Surface energy and minimum direct gap for a set of films that contain aluminium

We ran LDA calculations in Quantum ESPRESSO 7.5 for 9 films that contain aluminium and report their surface energy and minimum direct gap in the following table.

```json
[
  {"crystal": "Al2PN(11-20)", "crystal structure": "P3m1", "film": "5.2 Å", "surface energy (J/m²)": 0.897, "minimum direct gap (eV)": 1.54},
  {"crystal": "Al2Ga2InAs5(11-20)", "crystal structure": "R3m", "film": "8.1 Å", "surface energy (J/m²)": 0.754, "minimum direct gap (eV)": 1.32},
  {"crystal": "ScAlCu2O4(11-20)", "crystal structure": "P-3m1", "film": "7.5 Å", "surface energy (J/m²)": 1.229, "minimum direct gap (eV)": 1.79},
  {"crystal": "YSc2AlN4(11-20)", "crystal structure": "R3m", "film": "4.7 Å", "surface energy (J/m²)": 2.680, "minimum direct gap (eV)": 1.17},
  {"crystal": "InAlN2(11-20)", "crystal structure": "P3m1", "film": "9.8 Å", "surface energy (J/m²)": 1.648, "minimum direct gap (eV)": 1.06},
  {"crystal": "AlGa2P3(11-20)", "crystal structure": "P3m1", "film": "3.8 Å", "surface energy (J/m²)": 0.838, "minimum direct gap (eV)": 2.02},
  {"crystal": "Al5SbAs3P(11-20)", "crystal structure": "R3m", "film": "8.1 Å", "surface energy (J/m²)": 0.807, "minimum direct gap (eV)": 1.20},
  {"crystal": "Al2GaInO6(10-10)", "crystal structure": "P-3m1", "film": "10.9 Å", "surface energy (J/m²)": 1.361, "minimum direct gap (eV)": 1.76},
  {"crystal": "La2AlGaO6(11-20)", "crystal structure": "R-3", "film": "8.1 Å", "surface energy (J/m²)": 1.429, "minimum direct gap (eV)": 3.32}
]
```

Sorting by the minimum direct gap does not put the surface energy in any recognisable order here. Averaged over the 3 crystals that contain oxygen, the minimum direct gap is 2.29 eV. For the rest it is 1.39 eV. La2AlGaO6(11-20) has the largest minimum direct gap in the table, 3.32 eV, and InAlN2(11-20) the smallest, 1.06 eV.